Values of substitution energy and maximum gap near the Fermi level in arsenic-doped crystals that contain sulfur

Using the unnamed code and HSE06, we obtained the substitution energy and maximum gap near the Fermi level of 7 arsenic-doped crystals that contain sulfur, listed in the table that follows.

| crystal | crystal structure | defect | substitution energy (eV) | max. gap near the Fermi level (eV) |
|---|---|---|---|---|
| Ag2HgGeTe3S | Cm | As-doped, cell of 32 atoms | 1.28 | 0.232 |
| Mg3Pb4Se4S3 | R3m | As-doped, cell of 42 atoms | 1.94 | 0.500 |
| Cu2GeTeS2 | Imm2 | As-doped, cell of 30 atoms | 1.69 | 0.784 |
| Ga2S3 | P6_1 | As-doped, cell of 30 atoms | 1.96 | 1.307 |
| ZnGa2S4 | P-42m | As-doped, cell of 28 atoms | 2.01 | 1.549 |
| MgCd5S6 | P3m1 | As-doped, cell of 36 atoms | 2.77 | 1.689 |
| BaAl2Se2S2 | Cccm | As-doped, cell of 28 atoms | 2.89 | 2.086 |

As-doped BaAl2Se2S2 has the highest substitution energy in the table, at 2.89 eV, and As-doped Ag2HgGeTe3S has the lowest substitution energy, at 1.28 eV. Broadly, where the substitution energy is higher, the maximum gap near the Fermi level is larger too.

As-doped Mg3Pb4Se4S3 and As-doped Cu2GeTeS2 run against this pattern. As-doped Mg3Pb4Se4S3 has the higher substitution energy (1.94 eV vs. 1.69 eV), and still its maximum gap near the Fermi level, 0.500 eV, is smaller than the 0.784 eV found for As-doped Cu2GeTeS2. As-doped Mg3Pb4Se4S3 (1.94 eV) and As-doped Ga2S3 (1.96 eV) match closely in substitution energy. Their maximum gap near the Fermi level, however, is 0.500 eV and 1.307 eV, respectively. Each defect is neutral, and its energy is defined for atoms exchanged with the pure elements.